The Poisson's ratio, Young's modulus and Debye temperature of crystals that contain cobalt

For 9 crystals that contain cobalt, the Poisson's ratio, Young's modulus and Debye temperature were calculated with MACE-MPA-0, using MACE 0.3.16. The results are collected in the table that follows. Unlike the other columns, the mean atomic mass was not calculated but derived from each formula.

```
crystal,structure,Poisson's ratio,mean atomic mass (u),Young's modulus (GPa),elastic Debye temperature (K)
CdCoTe2,P-4m2,0.34,107,34.72,160
CoPd2Pt,Cm,0.33,117,193.28,319
CoNiCuSn,P2_1/m,0.35,75,134.17,326
CoNi2SiGe5,Imm2,0.35,63,110.05,329
Co2PtRh,R-3m,0.29,104,289.09,412
MnFeCo,Fmm2,0.21,57,162.53,416
Al2CoCu,P2/m,0.31,44,151.34,453
CoTc,C2/m,0.32,78,286.11,463
MnFeCoNi,P2/m,0.24,57,227.59,486
```

The highest Debye temperature in the table belongs to MnFeCoNi (486 K), the lowest to CdCoTe2 (160 K). Broadly speaking, Debye temperature and mean atomic mass move in opposite directions in this table.

The trend fails for Co2PtRh against CoNiCuSn: Co2PtRh leads in Debye temperature (412 K against 326 K), but its mean atomic mass is higher (104 u against 75 u). A close match in Debye temperature does not guarantee a close match in mean atomic mass. Co2PtRh and MnFeCo lie at 412 K and 416 K in the one, yet at 104 u and 57 u in the other.